# A comparison of minimum direct gaps across crystals that contain thallium

Calculations with PBE in FLEUR provide the minimum direct gaps of the 14 crystals that contain thallium shown in the table below. Prior to these calculations, all structures were relaxed with PBEsol. The column of mean atomic mass is obtained from the formula of each crystal rather than from the calculations.

| crystal | minimum direct gap (eV) | mean atomic mass (u) |
|---|---|---|
| AlTlAsP (R3m) | 0.20 | 84.31 |
| Ga2Tl2Te3Se (Fmm2) | 0.29 | 126.25 |
| InTlSeS (R3m) | 0.74 | 107.56 |
| LuTlTe2 (I4/mcm) | 0.97 | 158.64 |
| ScTlSe2 (R-3m) | 0.97 | 101.82 |
| MgZnTl2H6 (Fm-3m) | 0.98 | 50.45 |
| Rb2TlSbCl6 (Fm-3m) | 1.25 | 70.98 |
| TlSnF3 (cubic perovskite) | 1.58 | 76.02 |
| TlBr (CsCl type) | 1.70 | 142.14 |
| Tl2BrCl (R-3m) | 2.08 | 131.03 |
| TlCl (Cmcm) | 2.28 | 119.91 |
| YTlS2 (R-3m) | 2.39 | 89.35 |
| LuTlS2 (R-3m) | 2.41 | 110.87 |
| K2ScTlBr6 (Fm-3m) | 2.73 | 80.70 |

Within this set, the largest minimum direct gap belongs to K2ScTlBr6 (2.73 eV), while the smallest minimum direct gap is found for AlTlAsP (0.20 eV). No clear relation between the minimum direct gap and the mean atomic mass is evident in this table. Separating out the 3 crystals that contain selenium gives a mean minimum direct gap of 0.67 eV for this group and 1.69 eV for the others. Although the minimum direct gap of ScTlSe2 (0.97 eV) is close to that of MgZnTl2H6 (0.98 eV), their mean atomic mass differs markedly: 101.82 u against 50.45 u.